The band gaps of crystals of space group F-43m

This table gives the band gaps of 8 crystals of space group F-43m. The figures were calculated, using PBEsol within Quantum ESPRESSO. The geometries used here come from an earlier relaxation with r2SCAN. We include the mean atomic mass for comparison, but it is derived from the formula rather than from the calculations.

```
crystal     band gap (eV)  mean atomic mass (u)
Ti5SiN8               0.4                 27.11
SiGe5N8               1.9                 35.95
KSrNbWO6              0.0                 49.95
BaSrZrHfO6            3.4                 59.07
CsSrNbWO6             0.0                 59.33
MgIn4CdS8             1.4                 60.89
SrNbTlWO6             0.0                 66.47
Hf5SiN8               1.0                 73.76
```

Averaged over the 3 crystals that contain niobium, the band gap is 0.0 eV. For the remaining crystals it is 1.6 eV. We find no clear pattern linking the mean atomic mass to the band gap in this set.